Calculated band gaps for crystals of space group P6_3mc

The table lists the band gaps of 6 crystals of space group P6_3mc, calculated with PW91 in GPAW. Geometries come from a prior relaxation with LDA. The column for mean atomic mass is derived from the formula of each crystal and involves no calculation.

```
crystal,mean atomic mass (u),band gap (eV)
ZrTiC2,40.8,0.5
HfTiC2,62.6,0.5
AlGa2N3,34.7,2.8
TiGeC2,36.1,1.2
TiNbC2,41.2,0.0
TiSiC2,25.0,1.2
```

Crystals with a higher mean atomic mass tend to have a smaller band gap, though not without exception. The tendency does not hold for HfTiC2 and TiNbC2. Although HfTiC2 has a higher mean atomic mass (62.6 u against 41.2 u), its band gap is larger (0.5 eV against 0.0 eV). AlGa2N3 shows the largest band gap in the table (2.8 eV). The smallest band gap belongs to TiNbC2 (0.0 eV).